Results for crystals of space group P-43m: band gaps

Here are 7 crystals of space group P-43m with their band gaps, calculated with LDA using FLEUR. All structures had been relaxed beforehand with PBEsol. The average atomic mass column needs no calculation beyond the formula itself.

```
crystal      band gap (eV)  mean atomic mass (u)
TaCu3Se4               1.5                    86
Zr4Co4Bi3Sb            1.0                   112
TaCu3Te4               1.0                   110
GaIn3P4                0.6                    67
TaCu3S4                1.9                    62
Mg4VN4                 0.0                    23
Zr4Co4BiSb3            1.0                    98
```

For these crystals, the mean atomic mass does not follow the band gap in any obvious way. Averaged over the 3 crystals that contain tantalum, the band gap comes to 1.5 eV. For the rest it is 0.7 eV. With one element moving down its group, as in TaCu3S4 1.9 eV, TaCu3Se4 1.5 eV, TaCu3Te4 1.0 eV, the band gap falls throughout. Of all the crystals here, TaCu3S4 has the largest band gap (1.9 eV) and Mg4VN4 the smallest (0.0 eV).

Keep in mind that LDA tends to give band gaps smaller than those measured.